This table collects calculated ionisation energy, maximum atomic spin moment and electron affinity for 7 films with (11-20) faces. The method throughout is LDA, and the program is CP2K. Before these calculations, the structures had been relaxed with another method, PBEsol.

```
crystal          crystal structure   film  ionisation energy (eV)  max. spin moment of an atom (μB)  electron affinity (eV)
KTiPBr(11-20)                  R3m  3.8 Å                   3.231                               1.1                     3.1
KTiSe2(11-20)                  R3m  3.7 Å                   3.571                               1.1                     3.4
VTl2CS(11-20)                P-6m2  3.5 Å                   3.858                               1.3                     3.6
MnCdSeS(11-20)                 R3m  3.8 Å                   4.863                               4.6                     4.4
MnSiSb2(11-20)                P3m1  4.0 Å                   4.818                               4.7                     4.8
MnHgTeSe(11-20)               P3m1  8.8 Å                   4.947                               4.7                     4.8
MnZnSe2(11-20)                P3m1  8.1 Å                   5.045                               4.8                     4.4
```

A mean maximum atomic spin moment of 4.7 μB is found for the 4 crystals that contain manganese, against 1.2 μB for all other crystals in the table. Broadly, the maximum atomic spin moment follows the ionisation energy: a higher ionisation energy mostly goes with a larger maximum atomic spin moment. One exception is MnCdSeS(11-20). Its ionisation energy is higher than that of MnSiSb2(11-20) (4.863 eV against 4.818 eV), yet its maximum atomic spin moment is smaller (4.6 μB against 4.7 μB).